Listed below are 8 point defects in crystals that contain nitrogen with their distance to the site's neighbours, change in volume per atom and density of states near the Fermi level. These are calculated values, obtained with PBE in GPAW.

| crystal | crystal structure | defect | mean distance to neighbours (Å) | change in volume (%) | DOS within 0.4 eV of the Fermi level (states/eV per atom) |
|---|---|---|---|---|---|
| Cu2NF | P-4m2 | 25% C | 1.897 | −0.8 | 0.335 |
| Ta3Nb3C2N4 | Pm | 25% O | 2.189 | 0.0 | 0.139 |
| ZrN | rock salt | 6.25% C | 2.282 | 0.5 | 0.321 |
| Zr3Hf2N5 | C2/m | 20% C | 2.277 | 1.6 | 0.286 |
| Ta2Nb3CN4 | P3m1 | Si-doped, cell of 40 atoms | 2.378 | 2.5 | 0.319 |
| Ca2N | R-3m | 25% C | 2.486 | 4.7 | 0.417 |
| HfTi2N3 | Immm | 16.7% P | 2.437 | 10.7 | 0.428 |
| NbMoN2 | P3m1 | 25% Se | 2.666 | 14.8 | 0.510 |

The change in volume per atom and the distance to the site's neighbours tend to rise together: crystals with a larger change in volume per atom mostly show a larger distance to the site's neighbours. This does not hold for Zr3Hf2N5 with 20% C and ZrN with 6.25% C. The change in volume per atom of Zr3Hf2N5 with 20% C is larger, at 1.6 % against 0.5 %, but its distance to the site's neighbours is smaller, at 2.277 Å against 2.282 Å. In the table, NbMoN2 with 25% Se has the largest distance to the site's neighbours and Cu2NF with 25% C the smallest distance to the site's neighbours, with values of 2.666 Å and 1.897 Å respectively.